## Mean nearest-neighbour distance and density computed for crystals that contain niobium

For 7 crystals that contain niobium we calculated the mean nearest-neighbour distance and density with r2SCAN+D3(BJ)-ATM, using the unnamed plane-wave code, and the results are collected in the table below.

| crystal | mean nearest-neighbour distance (Å) | density (g/cm³) |
|---|---|---|
| KNbO3 (C2/m) | 2.089 | 3.816 |
| Sr2ScNbO6 (Fm-3m) | 2.159 | 5.158 |
| TaNb3P4 (C2) | 2.528 | 7.687 |
| TiNbSi3Ge (C222) | 2.555 | 5.672 |
| Nb2AsP (Pc) | 2.557 | 7.293 |
| NbSe2 (P6_3/mmc) | 2.600 | 6.152 |
| NbW (CsCl type) | 2.789 | 13.752 |

Of all the crystals listed, NbW has the largest mean nearest-neighbour distance (2.789 Å) and KNbO3 the smallest (2.089 Å). The density tends to follow the mean nearest-neighbour distance, being higher for most crystals whose mean nearest-neighbour distance is larger. NbSe2 and TaNb3P4 run against this tendency. Although the mean nearest-neighbour distance of NbSe2 is larger, 2.600 Å as against 2.528 Å, its density (6.152 g/cm³) is lower than that of TaNb3P4 (7.687 g/cm³).